# Table of transverse speed of sound, volume per atom and shear modulus for crystals that contain copper

Calculated values of transverse speed of sound, volume per atom and shear modulus for 11 crystals that contain copper follow. Method: PET-MAD-S 1.6, program: UPET 0.3.1.

\begin{tabular}{lrrrr}
\hline
crystal & structure & transverse speed of sound (km/s) & volume per atom (Å³) & shear modulus (GPa) \\
\hline
CaZn3Cu2 & P6/mmm & 2.435 & 16.0 & 37.27 \\
Ga2CuSbS2 & I-4m2 & 2.567 & 21.9 & 32.31 \\
GaCuTe2 & I4\_1/amd & 2.033 & 22.7 & 29.31 \\
InCuAg2 & Pmm2 & 1.708 & 16.8 & 28.38 \\
Cu2AgSn & Pmmn & 1.730 & 15.7 & 28.00 \\
CdCu2GeS4 & P1 & 2.392 & 19.8 & 26.41 \\
CdCu2SiSe4 & I-4 & 2.096 & 22.5 & 23.53 \\
Ga2InCu3Se3S3 & P31m & 2.129 & 21.3 & 22.86 \\
TlCuSeS & P-4 & 1.773 & 23.8 & 20.76 \\
CdCu2SiTe4 & Aem2 & 1.750 & 28.3 & 17.45 \\
CuAg2AsSe4 & Aem2 & 1.349 & 24.3 & 10.41 \\
\hline
\end{tabular}

Of all entries, CdCu2SiTe4 reaches the largest volume per atom (28.3 Å³), while Cu2AgSn has the smallest (15.7 Å³). Crystals with a higher shear modulus mostly have a smaller volume per atom.

The trend breaks for Ga2CuSbS2 and Cu2AgSn. Although the shear modulus of Ga2CuSbS2 is higher, at 32.31 GPa against 28.00 GPa, its volume per atom of 21.9 Å³ is larger than the 15.7 Å³ of Cu2AgSn. GaCuTe2 and CdCu2GeS4 also go against the tendency. The shear modulus of GaCuTe2 is higher, 29.31 GPa compared with 26.41 GPa, while the volume per atom of GaCuTe2 is larger, 22.7 Å³ compared with 19.8 Å³ for CdCu2GeS4.